Computed density and volume per atom of crystals of space group Pmmm

For 17 crystals of space group Pmmm we calculated the density and volume per atom with PBE in VASP 6.6.1, and the results are gathered in the table below. Note on the columns: the mean atomic mass follows from the formula alone and does not depend on the calculations.

| crystal | density (g/cm³) | volume per atom (Å³) | mean atomic mass (u) |
|---|---|---|---|
| Ta4O | 15.6 | 15.70 | 148 |
| Hg3P2 | 7.0 | 31.28 | 133 |
| Zr2TeSe | 5.5 | 29.39 | 97 |
| Sb2Se3 | 5.2 | 30.49 | 96 |
| TiPdSe2 | 5.6 | 23.26 | 78 |
| Mo3H | 8.9 | 13.54 | 72 |
| Hf2H3 | 8.3 | 14.43 | 72 |
| CaAs2 | 4.2 | 25.29 | 63 |
| Hf2C5 | 9.2 | 10.75 | 60 |
| LiTaO2 | 7.5 | 12.13 | 55 |
| Zr3TiC4 | 6.2 | 12.39 | 46 |
| ZrH | 4.5 | 16.89 | 46 |
| KFeO2 | 3.2 | 16.37 | 32 |
| Si5C | 2.9 | 14.38 | 25 |
| AlSiN | 2.3 | 16.41 | 23 |
| Al3H2 | 2.1 | 12.96 | 17 |
| Be | 1.5 | 9.90 | 9 |

Ta4O shows the highest density in this set, 15.6 g/cm³, and Be the lowest, 1.5 g/cm³. Sorting the table by mean atomic mass shows the density mostly rising with it, so crystals with a higher mean atomic mass usually have a higher density. One exception to this is Zr2TeSe, which has a higher mean atomic mass than Hf2C5 (97 u against 60 u), yet its density of 5.5 g/cm³ is lower than the 9.2 g/cm³ of Hf2C5. The atoms of Zr2TeSe weigh more on average than those of Hf2C5, yet Zr2TeSe is less dense. This is because each atom occupies 29.39 Å³, against 10.75 Å³ in Hf2C5, and density is mean atomic mass over volume per atom. A further exception is found in Sb2Se3 and LiTaO2, where Sb2Se3 has the higher mean atomic mass of the two (96 u versus 55 u) while its density (5.2 g/cm³) is lower than that of LiTaO2 (7.5 g/cm³). Sb2Se3 ends up less dense than LiTaO2 even though its atoms are heavier. The explanation lies in the volume per atom, 30.49 Å³ for Sb2Se3 against 12.13 Å³ for LiTaO2, because density is the mean atomic mass divided by that volume. If we separate out the 3 crystals that contain oxygen, their mean density is 8.8 g/cm³, against 5.2 g/cm³ for the remainder of the table.

With PBE, calculated volumes tend to come out slightly larger than measured ones, which makes the densities slightly too low.